I computed effective electron mass, mean nearest-neighbour distance, minimum direct gap and effective hole mass for 10 crystals that contain rubidium with PBEsol, using CP2K. The results are in the table.

| crystal | structure | electron mass (mₑ) | mean nearest-neighbour distance (Å) | minimum direct gap (eV) | hole mass (mₑ) |
|---|---|---|---|---|---|
| RbI | rock salt | 0.3 | 3.668 | 3.677 | 1.04 |
| RbLiS | P4/nmm | 0.3 | 2.788 | 2.849 | 1.04 |
| RbYS2 | R-3m | 0.5 | 2.885 | 2.835 | 0.54 |
| RbLiSe | P4/nmm | 0.2 | 2.919 | 2.295 | 0.87 |
| RbAgCl2 | P-3m1 | 0.3 | 2.900 | 2.243 | 1.43 |
| RbAgI2 | P-3m1 | 0.2 | 3.211 | 1.984 | 0.79 |
| RbAgBr2 | P-3m1 | 0.3 | 3.030 | 1.890 | 1.07 |
| RbTaN2 | R-3m | 0.4 | 2.305 | 1.731 | 0.35 |
| Rb2TlBiCl6 | Fm-3m | 0.3 | 2.988 | 1.692 | 0.17 |
| RbLiGe2 | Imm2 | 0.5 | 2.717 | 0.744 | 1.29 |

Of all entries, RbI has the largest mean nearest-neighbour distance (3.668 Å) and RbTaN2 the smallest (2.305 Å). Where the effective electron mass is larger, the mean nearest-neighbour distance is mostly smaller.

Compare RbI and RbLiSe. The effective electron mass of RbI is larger (0.3 mₑ against 0.2 mₑ), but its mean nearest-neighbour distance, 3.668 Å, is larger than that of RbLiSe, 2.919 Å. Along the group series RbAgCl2 2.900 Å, RbAgBr2 3.030 Å, RbAgI2 3.211 Å, the mean nearest-neighbour distance grows without a break.